# Notes on distance to the site's neighbours and maximum gap near the Fermi level in bismuth-doped crystals

Calculated distance to the site's neighbours and maximum gap near the Fermi level for 13 bismuth-doped crystals (r2SCAN, VASP).

| crystal | crystal structure | defect | mean distance to neighbours (Å) | max. gap near the Fermi level (eV) |
|---|---|---|---|---|
| K2CdSe2O6 | R-3m | Bi-doped, cell of 44 atoms | 2.00 | 3.623 |
| SiGe3O8 | Pmmm | Bi-doped, cell of 36 atoms | 2.09 | 1.081 |
| SiO2 | P4_2/mnm | Bi-doped, cell of 24 atoms | 2.10 | 2.617 |
| SnSiO4 | P-42_1m | Bi-doped, cell of 24 atoms | 2.16 | 1.380 |
| TiO2 | Pbcn | Bi-doped, cell of 24 atoms | 2.18 | 1.320 |
| Si3GeO8 | Cmmm | Bi-doped, cell of 24 atoms | 2.28 | 2.815 |
| Rb2MnF4 | I4/mmm | Bi-doped, cell of 28 atoms | 2.38 | 1.342 |
| Si | diamond | Bi-doped, cell of 54 atoms | 2.62 | 0.665 |
| ZnHgSeS | P3m1 | Bi-doped, cell of 36 atoms | 2.79 | 0.607 |
| YHSe | P-6m2 | Bi-doped, cell of 24 atoms | 3.04 | 1.725 |
| SnPbTeS | R3m | Bi-doped, cell of 28 atoms | 3.17 | 0.372 |
| PbTe | rock salt | Bi-doped, cell of 32 atoms | 3.22 | 0.869 |
| Ca3SiO | Imma | Bi-doped, cell of 40 atoms | 3.42 | 0.323 |

Where the distance to the site's neighbours is larger, the maximum gap near the Fermi level tends to be smaller. Bi-doped Si3GeO8 goes against this: its distance to the site's neighbours is larger than that of Bi-doped SiGe3O8 (2.28 Å against 2.09 Å), yet its maximum gap near the Fermi level of 2.815 eV is larger than the 1.081 eV of Bi-doped SiGe3O8. Split by whether they contain oxygen: 7 crystals do, with a mean distance to the site's neighbours of 2.32 Å, and the rest average 2.87 Å. Bi-doped Ca3SiO has the largest distance to the site's neighbours, at 3.42 Å. Bi-doped K2CdSe2O6 has the smallest, at 2.00 Å. For Bi-doped SiGe3O8 and Bi-doped SiO2 the distance to the site's neighbours is almost equal (2.09 Å, 2.10 Å), while the maximum gap near the Fermi level is 1.081 eV for the first and 2.617 eV for the second.